### Results for point defects in crystals that contain tantalum: gap between filled and empty levels and maximum atomic spin moment

The table lists gap between filled and empty levels and maximum atomic spin moment for 10 point defects in crystals that contain tantalum, calculated with HSE06 in VASP 6.6.1. Relaxation of the structures was done earlier with r2SCAN.

| crystal | crystal structure | defect | gap between filled and empty levels (eV) | max. spin moment of an atom (μB) |
|---|---|---|---|---|
| LiTaO3 | R3c | Ba-doped, cell of 40 atoms | 2.434 | 0.605 |
| Ba3SrTa2O9 | P6_3/m | N-doped, cell of 30 atoms | 2.161 | 0.551 |
| YTaO4 | P2/c | Mo-doped, cell of 24 atoms | 2.074 | 0.819 |
| TaInO4 | P2/c | 6.25% P | 1.713 | 0.331 |
| CaTaAlO5 | C2/c | Hg-doped, cell of 32 atoms | 0.955 | 0.318 |
| MgTaNbO6 | P-42_1m | W-doped, cell of 36 atoms | 0.348 | 0.468 |
| Ta2O5 | Pmmn | 6.25% Al | 0.000 | 0.836 |
| KTaO3 | cubic perovskite | Ta vacancy, cell of 34 atoms | 0.000 | 0.604 |
| TaVO5 | P2_1/m | 10% N | 0.000 | 0.524 |
| SrTa2O6 | P4/mmm | Sr interstitial, cell of 37 atoms | 0.000 | 0.000 |

Here the gap between filled and empty levels and the maximum atomic spin moment are not clearly related.